Band gap, volume per atom and density of crystals of space group R-3m

The table that follows gathers 17 crystals of space group R-3m together with their band gap, volume per atom and density. The values are not measured but calculated, with PBEsol+D3(BJ) as implemented in GPAW. The mean atomic mass is derived from the formula of each crystal and not from the calculations.

| crystal | band gap (eV) | volume per atom (Å³) | density (g/cm³) | mean atomic mass (u) |
|---|---|---|---|---|
| MgCl2 | 5.477 | 20.9 | 2.525 | 31.74 |
| B6As | 2.623 | 9.0 | 3.683 | 19.97 |
| B6P | 2.388 | 8.5 | 2.669 | 13.69 |
| B6Sb | 2.147 | 10.0 | 4.433 | 26.66 |
| Ca2IN | 2.101 | 21.2 | 4.321 | 55.27 |
| Mg2SeS | 1.999 | 18.1 | 3.671 | 39.91 |
| B6O | 1.882 | 7.2 | 2.670 | 11.55 |
| NaInCl4 | 1.867 | 22.7 | 3.415 | 46.60 |
| GaS | 1.292 | 20.7 | 4.088 | 50.89 |
| B6Bi | 0.877 | 10.4 | 6.249 | 39.12 |
| GaCuO2 | 0.859 | 11.0 | 6.256 | 41.32 |
| MgPbS2 | 0.544 | 20.7 | 5.924 | 73.91 |
| Zn | 0.000 | 13.4 | 8.085 | 65.38 |
| CaSi2 | 0.000 | 21.2 | 2.511 | 32.08 |
| Sb2Se3 | 0.000 | 24.7 | 6.449 | 96.09 |
| InSb | 0.000 | 26.2 | 7.498 | 118.29 |
| HgPbS2 | 0.000 | 22.1 | 8.874 | 117.98 |

Stepping down the group in B6P 2.388 eV, B6As 2.623 eV, B6Sb 2.147 eV, B6Bi 0.877 eV does not change the band gap in a uniform direction. Looking down the table, I see that the crystals with a larger band gap mostly show a lower mean atomic mass. Consider Ca2IN and CaSi2. The band gap is 2.101 eV for Ca2IN and 0.000 eV for CaSi2, so Ca2IN has the larger band gap. Its mean atomic mass, however, is higher: 55.27 u, as against 32.08 u.